## Crystals that contain selenium compared by formation energies

The rows hold 12 crystals that contain selenium. Their formation energies are calculated values, obtained with PBE in CP2K. Mean atomic masses follow from the formulas. They are not results of the calculations.

```
crystal      structure  mean atomic mass (u)  formation energy (eV/atom)
Mg3SeO2          P-3m1                 30.65                     -1.7614
Sr4ScNbSe8        C2/m                 80.01                     -1.4894
ZrTiSe4           Pmmn                 75.83                     -1.0981
Mg3Sn3Se2S4       P2/c                 59.60                     -0.8232
Sb4TeSeO4         C2/m                 75.76                     -0.7231
ZrAl2PbSe6       I-42m                 82.62                     -0.5977
GaInSe2           I222                 85.62                     -0.4481
Sn3SeS2          P-3m1                 83.20                     -0.4255
Hg6TeSe4S         P3m1                139.92                     -0.1863
TlBiSeO         P4/mmm                127.08                     -0.1430
Ag3BSe3           R-3c                 81.62                     -0.0590
Sn2Se6C           C222                 80.36                      0.2970
```

Where the mean atomic mass is higher, the formation energy is mostly higher too. GaInSe2 and Sn2Se6C go against this. GaInSe2 has the higher mean atomic mass (85.62 u against 80.36 u) but the lower formation energy (-0.4481 eV/atom against 0.2970 eV/atom). No crystal in the table exceeds Sn2Se6C in formation energy, at 0.2970 eV/atom. None falls below Mg3SeO2, at -1.7614 eV/atom. Compare Sr4ScNbSe8 (mean atomic mass 80.01 u, formation energy -1.4894 eV/atom) with Sn2Se6C (mean atomic mass 80.36 u, formation energy 0.2970 eV/atom). The mean atomic mass is nearly equal, the formation energy is not.